## Crystals that contain sulfur compared by shear modulus and elastic constant C44

Calculations with r2SCAN+D4 in VASP provided the shear modulus and elastic constant C44 of 7 crystals that contain sulfur, which are summarized in the table below.

\begin{tabular}{lrr}
\hline
crystal & shear modulus (GPa) & C44 (GPa) \\
\hline
CsKS (half-Heusler) & 4.9 & 3.3 \\
K4SeS (R-3m) & 9.2 & 9.9 \\
BiSbTe2S (R3m) & 14.4 & 19.8 \\
MgS (zinc blende) & 21.1 & 32.4 \\
GaS (R-3m) & 22.2 & 12.8 \\
CdS (rock salt) & 37.2 & 35.2 \\
BeS (zinc blende) & 70.1 & 87.8 \\
\hline
\end{tabular}

The shear modulus and the elastic constant C44 tend to rise together: a higher shear modulus usually comes with a higher elastic constant C44. Against this trend, GaS has a higher shear modulus than BiSbTe2S (22.2 GPa versus 14.4 GPa), and still the elastic constant C44 of GaS is lower: 12.8 GPa against 19.8 GPa. The highest shear modulus in the table belongs to BeS, at 70.1 GPa, and the lowest to CsKS, at 4.9 GPa.